Calculations with LAK in VASP give the effective electron mass and minimum direct gap of 7 crystals of space group Cc, collected in the table below. The atoms sit where a prior relaxation with PBEsol placed them. The mean atomic mass is not a result of the calculations. It follows directly from the chemical formula.

\begin{tabular}{lrrr}
\hline
crystal & electron mass (mₑ) & minimum direct gap (eV) & mean atomic mass (u) \\
\hline
LiAgSe3C & 1.8 & 1.541 & 60.62 \\
LiAgCS3 & 2.0 & 1.876 & 37.17 \\
Al2InN3 & 0.3 & 2.904 & 35.13 \\
Ge2SiN4 & 0.3 & 3.532 & 32.77 \\
LiAgCO3 & 0.6 & 3.122 & 29.14 \\
GeCO4 & 0.6 & 5.323 & 24.77 \\
SiCO4 & 0.5 & 7.623 & 17.35 \\
\hline
\end{tabular}

- Looking at minimum direct gap alone, SiCO4 leads with 7.623 eV, and LiAgSe3C trails with 1.541 eV.
- By and large, the larger the minimum direct gap, the lower the mean atomic mass.
- Not every pair fits. With a minimum direct gap of 3.532 eV, Ge2SiN4 is ahead of LiAgCO3 at 3.122 eV, but its mean atomic mass of 32.77 u is higher than the 29.14 u of LiAgCO3.
- For minimum direct gap, the 3 crystals that contain oxygen average 5.356 eV, against 2.463 eV for the others.